Calculated density of states near the Fermi level, work function and net spin moment per atom for films that contain cobalt

We calculated the density of states near the Fermi level, work function and net spin moment per atom of 14 films that contain cobalt with PBE, using VASP. The results are shown in the table below. Before these calculations, the crystal structures had been relaxed with PBEsol.

| crystal | crystal structure | film | DOS within 0.2 eV of the Fermi level (states/eV per atom) | work function (eV) | net moment per atom (μB) |
|---|---|---|---|---|---|
| Fe2Co5(100) | C2/m | 4.1 Å | 0.93 | 4.5 | 2.03 |
| FeCo2(001) | I4/mmm | 21.3 Å | 1.01 | 4.6 | 1.91 |
| FeCo2Ni2(100) | – | 11 Å, Co at the surface | 1.16 | 4.6 | 1.47 |
| FeCoNi(010) | Imm2 | 7.0 Å | 1.18 | 4.6 | 1.70 |
| MnCoNiPd(110) | – | 8 Å, Co at the surface | 1.03 | 4.7 | 1.62 |
| FeCo3(001) | – | 14 Å, Fe at the surface | 1.16 | 4.7 | 1.87 |
| AlCo2Ir(010) | Immm | 4.1 Å | 1.01 | 4.8 | 0.81 |
| CoPd(10-10) | R-3m | 6.1 Å | 1.19 | 4.8 | 1.11 |
| CoCu(001) | P2/m | 18.2 Å | 0.88 | 4.9 | 0.79 |
| FeCo(001) | Imma | 15.9 Å | 0.77 | 4.9 | 2.19 |
| Al6Co4Ni5Ru5(110) | – | 10 Å, Co at the surface | 0.93 | 4.9 | 0.47 |
| CoRh2Ru(001) | – | 8 Å, Ru at the surface | 1.55 | 5.1 | 0.42 |
| CoPtRh2(001) | – | 8 Å, Pt at the surface | 1.32 | 5.2 | 0.72 |
| CoNiCu(100) | C2/m | 18.3 Å | 1.02 | 5.2 | 0.73 |

As a rule, crystals with a larger work function have a smaller net spin moment per atom, though the rule does not hold in every case. We can see an exception when we compare FeCo(001) with FeCo2Ni2(100). FeCo(001) has the larger work function (4.9 eV against 4.6 eV), and yet its net spin moment per atom of 2.19 μB is larger than the 1.47 μB of FeCo2Ni2(100). Taking the mean net spin moment per atom over the 6 crystals that contain iron gives 1.86 μB. For the remaining crystals, the mean is 0.83 μB.